### Crystals of space group P3m1, with calculated volume per atom, effective electron mass and effective hole mass

Listed below are 11 crystals of space group P3m1 together with their volume per atom, effective electron mass and effective hole mass. The values come from PBE calculations performed in GPAW.

| crystal | volume per atom (Å³) | electron mass (mₑ) | hole mass (mₑ) |
|---|---|---|---|
| AlGa5As6 | 23.9 | 0.02 | 0.06 |
| Zn2CdTeSe2 | 27.5 | 0.07 | 0.17 |
| Al3SbAs2 | 25.7 | 0.09 | 0.22 |
| Be2CdHgTe4 | 29.1 | 0.10 | 0.24 |
| Be2CdHgSe4 | 23.3 | 0.10 | 0.28 |
| Al4SbAs2P | 24.4 | 0.17 | 0.27 |
| Li3LaAsP | 18.7 | 0.30 | 0.46 |
| GeSiC2 | 11.4 | 0.33 | 0.52 |
| B2PN | 8.9 | 0.42 | 0.32 |
| ZnSnO2 | 16.6 | 0.62 | 0.79 |
| Zn5PbS6 | 22.1 | 0.98 | 0.56 |

Of all entries, Be2CdHgTe4 shows the largest volume per atom (29.1 Å³). At the other end stands B2PN, with 8.9 Å³. In general, the effective hole mass falls as the volume per atom rises, though not in every case. The trend does not hold for Be2CdHgTe4 and AlGa5As6. Although the volume per atom of Be2CdHgTe4 is larger (29.1 Å³ compared with 23.9 Å³), its effective hole mass of 0.24 mₑ is larger than the 0.06 mₑ of AlGa5As6. A mean volume per atom of 26.6 Å³ is found for the 3 crystals that contain cadmium, against 19.0 Å³ for all other entries.